## Crystals of space group P4/mmm that contain silver: formation energy and transverse speed of sound

In this exercise we look at 10 crystals of space group P4/mmm that contain silver. Their formation energy and transverse speed of sound were calculated with PET-MAD-S 1.6, using UPET, and are listed in the table.

| crystal | formation energy (eV/atom) | transverse speed of sound (km/s) |
|---|---|---|
| Al5AgWMo | -0.0665 | 3.6 |
| ZrAg | -0.0067 | 1.7 |
| La2MgInAg4 | -0.3298 | 0.9 |
| Cs2YAgCl6 | -2.1309 | 1.8 |
| La2MgCdAg4 | -0.2788 | 0.7 |
| Ag3Au | -0.0309 | 1.5 |
| CuAgCl2 | -0.4653 | 1.0 |
| La2MgTlAg4 | -0.2716 | 0.9 |
| Cs2AgAsCl6 | -1.3905 | 1.9 |
| ZrAg5 | -0.0056 | 1.8 |

- Sorting by transverse speed of sound does not bring the formation energy into any recognisable order for this set.
- Splitting the table, the 3 crystals that contain chlorine give a mean formation energy of -1.3289 eV/atom and the remaining ones -0.1414 eV/atom.
- ZrAg5 has the highest formation energy in the table, -0.0056 eV/atom, and Cs2YAgCl6 the lowest, -2.1309 eV/atom.